For 10 crystals of four elements we calculated the minimum direct gaps with revTPSS, using VASP 6.6.1, and collected the results in the table below. The structures used here are not relaxed with the same method. They were relaxed earlier with LDA. The column with the mean atomic mass was not calculated. It is simply worked out from the chemical formula.

```json
[
  {"crystal": "Al2Ga2InP5", "structure": "Imm2", "mean atomic mass (u)": 46.31, "minimum direct gap (eV)": 1.5},
  {"crystal": "ZnCdHgSe3", "structure": "Imm2", "mean atomic mass (u)": 102.55, "minimum direct gap (eV)": 0.4},
  {"crystal": "ZnCdHgTe3", "structure": "Imm2", "mean atomic mass (u)": 126.86, "minimum direct gap (eV)": 0.6},
  {"crystal": "BaZr2PbO6", "structure": "Pm", "mean atomic mass (u)": 62.30, "minimum direct gap (eV)": 3.6},
  {"crystal": "BaSrZr2O6", "structure": "Pmm2", "mean atomic mass (u)": 50.34, "minimum direct gap (eV)": 3.5},
  {"crystal": "ZrTiPb2O6", "structure": "P4mm", "mean atomic mass (u)": 64.95, "minimum direct gap (eV)": 2.0},
  {"crystal": "Sr2ZrTiO6", "structure": "P4mm", "mean atomic mass (u)": 41.03, "minimum direct gap (eV)": 2.4},
  {"crystal": "Mg2SiGeN4", "structure": "P2_1", "mean atomic mass (u)": 25.67, "minimum direct gap (eV)": 3.7},
  {"crystal": "ZrTiPb2O6", "structure": "I4mm", "mean atomic mass (u)": 64.95, "minimum direct gap (eV)": 2.6},
  {"crystal": "ZnCdHgS3", "structure": "Imm2", "mean atomic mass (u)": 79.09, "minimum direct gap (eV)": 0.9}
]
```

The largest minimum direct gap here is that of Mg2SiGeN4, 3.7 eV, and the smallest is that of ZnCdHgSe3, 0.4 eV. The minimum direct gap and the mean atomic mass mostly move in opposite directions: a larger minimum direct gap usually comes with a lower mean atomic mass. BaZr2PbO6 and Sr2ZrTiO6 go against this tendency. BaZr2PbO6 has the larger minimum direct gap of the two (3.6 eV against 2.4 eV), yet its mean atomic mass (62.30 u) is higher than that of Sr2ZrTiO6 (41.03 u). ZrTiPb2O6 (I4mm) and Al2Ga2InP5 also go against the tendency. The minimum direct gap of ZrTiPb2O6 (I4mm) is 2.6 eV and that of Al2Ga2InP5 is 1.5 eV, while their mean atomic masses are 64.95 u and 46.31 u, so the mean atomic mass of ZrTiPb2O6 (I4mm) is higher. Take the series ZnCdHgS3 0.9 eV, ZnCdHgSe3 0.4 eV, ZnCdHgTe3 0.6 eV. One element moves down its group at each step, yet the minimum direct gap does not change in one direction throughout. On average, the minimum direct gap is 0.6 eV for the 3 crystals that contain cadmium, and 2.8 eV for the rest.